## Elastic constant C12 and shear modulus of crystals of four elements: Calculated Values

Calculated with PET-MAD-S 1.6 in UPET, the elastic constant C12 and shear modulus of 9 crystals of four elements are collected in the table below.

| crystal | structure | C12 (GPa) | shear modulus (GPa) |
|---|---|---|---|
| Hf2NbMo2C5 | I4/mmm | 236.3 | 135.0 |
| LuGaIn2O6 | R3 | 160.2 | 70.9 |
| In2BAs2N | P3m1 | 45.7 | 31.8 |
| HgSnPb2Te4 | P4/mmm | 39.6 | 17.4 |
| AlGaAg2Te4 | P3m1 | 37.7 | 10.9 |
| Sr6SiSN2 | P4/mmm | 30.5 | 28.6 |
| Ga4InSb4As | R3m | 29.0 | 27.7 |
| Li2PbSbP | P4mm | 28.7 | 7.7 |
| Rb2CaZnBr6 | Fm-3m | 18.4 | 12.4 |

In most pairs, the crystal with the higher shear modulus also has the higher elastic constant C12. The tendency fails for Sr6SiSN2 and HgSnPb2Te4. Although Sr6SiSN2 has the higher shear modulus, 28.6 GPa against 17.4 GPa, its elastic constant C12 of 30.5 GPa is lower than the 39.6 GPa of HgSnPb2Te4. Hf2NbMo2C5 has the highest shear modulus, 135.0 GPa, while Li2PbSbP has the lowest, 7.7 GPa.